Listed below are the volume per atom and band gap of 8 crystals of space group Fm-3m that contain chlorine, as calculated with PBE in VASP 6.6.1.

```json
[
  {"crystal": "RbK15Cl16", "volume per atom (Å³)": 28.29, "band gap (eV)": 4.82},
  {"crystal": "YCu6ClO8", "volume per atom (Å³)": 12.54, "band gap (eV)": 0.00},
  {"crystal": "Ca2BeCl6", "volume per atom (Å³)": 21.19, "band gap (eV)": 3.60},
  {"crystal": "NaYCl6", "volume per atom (Å³)": 39.17, "band gap (eV)": 0.00},
  {"crystal": "SeBr2Cl6", "volume per atom (Å³)": 28.41, "band gap (eV)": 0.00},
  {"crystal": "MgCl6", "volume per atom (Å³)": 29.48, "band gap (eV)": 0.00},
  {"crystal": "LaScCl6", "volume per atom (Å³)": 36.86, "band gap (eV)": 3.35},
  {"crystal": "CaPtCl6", "volume per atom (Å³)": 32.76, "band gap (eV)": 1.16}
]
```

Compare RbK15Cl16 and SeBr2Cl6: with a volume per atom of 28.29 Å³ and 28.41 Å³, they are very close, yet the band gap is 4.82 eV for one and 0.00 eV for the other. If you sort the crystals by volume per atom, the band gap does not rise or fall in any clear pattern.